For this part of the report, 10 crystals that contain titanium were calculated with r2SCAN in the unnamed plane-wave code, and their basal-plane product of resistivity and mean free path, basal-plane Drude plasma energy and volume per atom are given in the table.

| crystal | structure | basal-plane product of resistivity and mean free path (×10⁻¹⁶ Ω m²) | basal-plane Drude plasma energy (eV) | volume per atom (Å³) |
|---|---|---|---|---|
| ZrTi | P-3m1 | 13.78 | 3.747 | 20.391 |
| TiNbCN | R3m | 7.18 | 7.162 | 10.431 |
| Ti2S | P6_3/mmc | 26.28 | 1.929 | 16.056 |
| ZrTi | WC type | 14.29 | 3.831 | 20.490 |
| TiTaCN | R3m | 7.01 | 7.498 | 10.400 |
| TiMoSi4 | P4/mmm | 12.74 | 4.901 | 13.663 |
| Zr2TiN3 | I4/mmm | 6.31 | 8.007 | 11.346 |
| TiAl | P-6m2 | 8.39 | 4.887 | 16.616 |
| TiCuS2 | P-3m1 | 9.19 | 4.555 | 15.203 |
| TiVGe | I4/mmm | 13.36 | 3.968 | 14.972 |

I found that a higher basal-plane Drude plasma energy usually went together with a smaller basal-plane product of resistivity and mean free path. ZrTi (WC type) and ZrTi (P-3m1) went against this. With 3.831 eV, ZrTi (WC type) had a higher basal-plane Drude plasma energy than ZrTi (P-3m1), which had 3.747 eV. Even so, the basal-plane product of resistivity and mean free path of ZrTi (WC type), 14.29 ×10⁻¹⁶ Ω m², was larger than that of ZrTi (P-3m1), 13.78 ×10⁻¹⁶ Ω m². Ti2S had the largest basal-plane product of resistivity and mean free path of all the crystals, 26.28 ×10⁻¹⁶ Ω m², whereas the basal-plane product of resistivity and mean free path of Zr2TiN3 was the smallest, 6.31 ×10⁻¹⁶ Ω m².